### Films with (100) faces, calculated ionisation energy, electron affinity and band gap

For 18 films with (100) faces, the ionisation energy, electron affinity and band gap were calculated with LDA in CP2K. The values are given below. The crystal structures had been relaxed beforehand with PBEsol.

```
crystal          crystal structure                               film  ionisation energy (eV)  electron affinity (eV)  band gap (eV)
TiO2(100)                 P4_2/mnm                              4.6 Å                     8.3                    5.10          3.208
SiGeO4(100)                   Cmmm                              9.1 Å                     8.2                    5.81          2.365
KLaTi2O6(100)                I-42m                             10.9 Å                     6.5                    4.13          2.345
Na3VO4(100)                  I-42m                             12.5 Å                     5.5                    3.30          2.200
SnO2(100)                   rutile                              4.8 Å                     8.4                    6.75          1.668
Zn5Se2S3(100)                   C2                             17.3 Å                     5.7                    4.50          1.204
Al3In2As5(100)                Imm2                              8.3 Å                     5.3                    4.16          1.137
SiGe4(100)                    C2/m                   11.5 Å, H-capped                     4.4                    3.47          0.948
Sc2AlN3(100)                Cmc2_1                             16.0 Å                     3.0                    2.14          0.871
Ag5Br2Cl3(100)                Immm                              7.8 Å                     5.9                    5.11          0.787
Si3SnCl(100)                     –  13 Å, H-capped, Cl at the surface                     6.0                    5.20          0.780
Mg2SiSnN4(100)                 I-4                              4.7 Å                     4.8                    3.99          0.772
Pb5Te2Se3(100)                C2/m                             19.1 Å                     4.9                    4.33          0.613
GaInTeS(100)                Pmn2_1                              8.2 Å                     5.5                    5.12          0.417
Mg4ZnO5(100)                  C2/m                              4.3 Å                     4.7                    4.32          0.372
Si2GeC(100)                 Pmn2_1                              8.5 Å                     4.9                    4.53          0.326
Al2GaAs3(100)                I-4m2                              6.0 Å                     5.3                    5.06          0.238
Al4InAs2P3(100)               Imm2                              6.0 Å                     5.4                    5.19          0.229
```

The highest ionisation energy in the table is found for SnO2(100) (8.4 eV), the lowest for Sc2AlN3(100) (3.0 eV). The electron affinity and the ionisation energy tend to increase together. Al2GaAs3(100) and KLaTi2O6(100) run against this. Al2GaAs3(100) has the larger electron affinity (5.06 eV against 4.13 eV), but its ionisation energy, 5.3 eV, is lower than the 6.5 eV of KLaTi2O6(100). Pb5Te2Se3(100) and Na3VO4(100) likewise depart from the tendency. The electron affinity of Pb5Te2Se3(100) is larger (4.33 eV against 3.30 eV), but its ionisation energy, at 4.9 eV, is lower than the 5.5 eV of Na3VO4(100). The electron affinity of TiO2(100) (5.10 eV) is close to that of Al4InAs2P3(100) (5.19 eV). Their ionisation energies, 8.3 eV and 5.4 eV, differ clearly.